Calculated electron affinity and band gap of films that contain phosphorus

Listed: electron affinity and band gap of 8 films that contain phosphorus, computed with HSE06@PBE in GPAW 26.7.0. A separate r2SCAN relaxation preceded these calculations.

| crystal | crystal structure | film | electron affinity (eV) | band gap (eV) |
|---|---|---|---|---|
| LuPO4(110) | I4_1/amd | 9.6 Å | 2.348 | 6.5 |
| AlP(11-20) | wurtzite | 9.7 Å | 3.564 | 2.7 |
| GaInP2(11-20) | R3m | 4.0 Å | 3.389 | 2.6 |
| Al2AsP(110) | Pmn2_1 | 6.8 Å | 3.509 | 2.5 |
| GaAlP2(11-20) | P3m1 | 9.6 Å | 3.664 | 2.4 |
| AlInSbP(11-20) | R3m | 4.3 Å | 3.381 | 2.3 |
| AlGa2P3(100) | C2 | 17.3 Å | 4.032 | 1.8 |
| Ga6As5P(010) | Cm | 6.0 Å | 4.550 | 0.9 |

LuPO4(110) has the largest band gap in the table, at 6.5 eV. Ga6As5P(010) has the smallest, at 0.9 eV. A larger electron affinity mostly goes with a smaller band gap here. Compare AlP(11-20) (electron affinity 3.564 eV, band gap 2.7 eV) with AlInSbP(11-20) (electron affinity 3.381 eV, band gap 2.3 eV). AlP(11-20) has the larger electron affinity, yet the larger band gap.